## Effective hole mass, band gap and effective electron mass of crystals that contain titanium

We look at the effective hole mass, band gap and effective electron mass of 9 crystals that contain titanium. The numbers are calculated, not measured. The method is PBE, and the program is Quantum ESPRESSO. The mean atomic mass is not a calculated result. It follows directly from the formula.

| crystal | structure | hole mass (mₑ) | band gap (eV) | electron mass (mₑ) | mean atomic mass (u) |
|---|---|---|---|---|---|
| TiSiO4 | Cmmm | 1.91 | 1.1 | 0.839 | 23.32 |
| TiPtSi | half-Heusler | 0.75 | 0.9 | 0.533 | 90.34 |
| MgTiO3 | C2/m | 2.64 | 2.8 | 3.026 | 24.03 |
| Ba3Ti2PbO9 | Amm2 | 1.50 | 1.2 | 0.559 | 57.26 |
| TiC2O6 | C222 | 2.24 | 2.7 | 1.952 | 18.65 |
| Ti3SnO8 | R-3 | 0.78 | 1.6 | 1.565 | 32.53 |
| BaSr2Ti3O9 | P-3m1 | 1.19 | 1.8 | 0.593 | 40.01 |
| Zr2TiSiO8 | I-4m2 | 4.29 | 3.5 | 1.613 | 32.20 |
| CsTiCuN2 | P-4m2 | 1.37 | 0.5 | 0.593 | 54.47 |

A higher mean atomic mass usually means a smaller effective electron mass in this table. The link is a tendency, not an exact one. Zr2TiSiO8 and TiSiO4 do not fit the tendency. Zr2TiSiO8 has a higher mean atomic mass (32.20 u, against 23.32 u for TiSiO4). Its effective electron mass is larger all the same (1.613 mₑ, against 0.839 mₑ). The range of the effective electron mass runs from 0.533 mₑ for TiPtSi to 3.026 mₑ for MgTiO3. Measured band gaps are usually larger than those from PBE.